# Crystals that contain tungsten and their density, net spin moment per atom and mean nearest-neighbour distance

We ran PBE calculations in VASP on 8 crystals that contain tungsten, and what you see in the table are the resulting density, net spin moment per atom and mean nearest-neighbour distance. The mean atomic mass column is just worked out from the formula of each crystal.

```
crystal	structure	density (g/cm³)	net moment per atom (μB)	mean nearest-neighbour distance (Å)	mean atomic mass (u)
VWGe4	F222	9.462	0.10	2.588	88
AlFe2W	I4/mmm	10.593	0.00	2.542	81
NaCrWS4	P2/m	4.594	0.24	2.459	55
CrAgWS4	P2/m	5.463	0.21	2.380	67
Sr2NiWO6	I4/m	6.785	0.20	2.086	51
VWO4	Pc	8.088	0.17	2.005	50
Co2WTeO8	P2	6.883	0.50	1.929	46
VWO5	Pmn2_1	5.662	0.14	1.797	45
```

A crystal with a higher density here usually has a smaller net spin moment per atom, though it isn't a strict rule. If you compare Co2WTeO8 with CrAgWS4, it goes against the trend. Co2WTeO8 has the higher density (6.883 g/cm³ against 5.463 g/cm³), and still its net spin moment per atom (0.50 μB) is larger than that of CrAgWS4 (0.21 μB). Among these crystals, Co2WTeO8 has the largest net spin moment per atom, 0.50 μB, while AlFe2W has the smallest, 0.00 μB. Compare Sr2NiWO6 and Co2WTeO8. Their density is nearly the same, 6.785 g/cm³ and 6.883 g/cm³, but their net spin moment per atom differs clearly, 0.20 μB against 0.50 μB.